For 11 crystals of space group P3m1, the elastic constant C33 and Young's modulus were calculated with MACE-MPA-0 in MACE, and the table gathers the results.

\begin{tabular}{lrr}
\hline
crystal & C33 (GPa) & Young's modulus (GPa) \\
\hline
Zn5CdSeS5 & 124.00 & 71 \\
Zr3Al2MoN2 & 234.04 & 181 \\
CoNi3SiGe & 305.23 & 125 \\
TaAlN2 & 308.91 & 190 \\
Co3Ni2Pd & 373.73 & 252 \\
Ta2V2CN3 & 393.30 & 353 \\
Si2PbC3 & 393.47 & 232 \\
Ti2CrCN2 & 445.00 & 395 \\
TiTaNbC3 & 552.89 & 504 \\
TiTaMoC3 & 555.43 & 480 \\
ZrTiMo2N4 & 639.04 & 393 \\
\hline
\end{tabular}

- In most rows, elastic constant C33 and Young's modulus move together: a higher elastic constant C33 usually comes with a higher Young's modulus.
- One pair that goes against it is ZrTiMo2N4 and TiTaNbC3. Although ZrTiMo2N4 has the higher elastic constant C33, 639.04 GPa compared with 552.89 GPa, its Young's modulus of 393 GPa is lower than the 504 GPa of TiTaNbC3.
- At the top stands ZrTiMo2N4, whose elastic constant C33 of 639.04 GPa is the highest in the table. At the other end lies Zn5CdSeS5, at 124.00 GPa.
- Splitting the table helps: the 4 entries that contain titanium average 548.09 GPa in elastic constant C33, the remaining ones 304.67 GPa.

These results say nothing about whether each crystal can be made. Some of them have so far existed only on paper.